For 11 crystals of three elements, the minimum direct gaps were calculated with PBE+D3(BJ), using VASP. The results are given in the table below. All calculations use crystal structures that had previously been relaxed with PBE. The mean atomic mass is not a result of the calculations, but follows directly from the formula.

```json
[
  {"crystal": "Ga2CdS4 (I-4)", "minimum direct gap (eV)": 2.1, "mean atomic mass (u)": 54.3},
  {"crystal": "Si3Ge3N8 (R3)", "minimum direct gap (eV)": 2.9, "mean atomic mass (u)": 29.6},
  {"crystal": "K3GaS3 (P2_1/c)", "minimum direct gap (eV)": 2.8, "mean atomic mass (u)": 40.5},
  {"crystal": "K5Sr2Sb3 (I4/mmm)", "minimum direct gap (eV)": 0.5, "mean atomic mass (u)": 73.6},
  {"crystal": "MgZn4S5 (R3m)", "minimum direct gap (eV)": 2.2, "mean atomic mass (u)": 44.6},
  {"crystal": "Al2GaAs3 (Imm2)", "minimum direct gap (eV)": 1.2, "mean atomic mass (u)": 58.1},
  {"crystal": "MgCd3S4 (Amm2)", "minimum direct gap (eV)": 1.5, "mean atomic mass (u)": 61.2},
  {"crystal": "CaCu2O2 (I4_1/amd)", "minimum direct gap (eV)": 1.6, "mean atomic mass (u)": 39.8},
  {"crystal": "SrCa2F6 (Immm)", "minimum direct gap (eV)": 7.1, "mean atomic mass (u)": 31.3},
  {"crystal": "LiBiI4 (Imma)", "minimum direct gap (eV)": 1.7, "mean atomic mass (u)": 120.6},
  {"crystal": "BiSeI (Pnma)", "minimum direct gap (eV)": 1.6, "mean atomic mass (u)": 138.3}
]
```

Crystals with a higher mean atomic mass tend to have a smaller minimum direct gap. The tendency does not hold for every pair. For LiBiI4, the mean atomic mass is higher than for Al2GaAs3 (120.6 u and 58.1 u), but the minimum direct gap is larger (1.7 eV and 1.2 eV). A further exception is Ga2CdS4. Its mean atomic mass of 54.3 u is higher than the 39.8 u of CaCu2O2, yet its minimum direct gap, 2.1 eV, is larger than that of CaCu2O2 (1.6 eV). The minimum direct gap is largest for SrCa2F6, at 7.1 eV, and smallest for K5Sr2Sb3, at 0.5 eV.